### Single layers: calculated in-plane Young's modulus and minimum direct gap

Calculations with PBE in VASP 6.6.1 provide the in-plane Young's modulus and minimum direct gap of the 13 single layers compiled below.

\begin{tabular}{lrr}
\hline
crystal & in-plane Young's modulus (N/m) & minimum direct gap (eV) \\
\hline
BSb & 87.05 & 0.3 \\
BAs & 116.25 & 0.8 \\
BP & 135.77 & 0.9 \\
GeTe & 37.39 & 0.9 \\
InBiTeSe2 & 36.53 & 1.0 \\
InBiPF & 40.84 & 1.0 \\
Bi2Se2O & 150.80 & 1.1 \\
ScAsTeSe2 & 67.04 & 1.3 \\
SnBrN & 112.26 & 1.4 \\
HfNCl & 124.27 & 2.5 \\
SnCl2 & 16.18 & 3.2 \\
HfO2 & 160.30 & 5.1 \\
H3OF & 4.48 & 7.1 \\
\hline
\end{tabular}

The in-plane Young's modulus ranges from 4.48 N/m for H3OF to 160.30 N/m for HfO2. No clear relation between minimum direct gap and in-plane Young's modulus is apparent in this table. The 3 crystals that contain tellurium have a mean in-plane Young's modulus of 46.99 N/m, the others one of 94.82 N/m.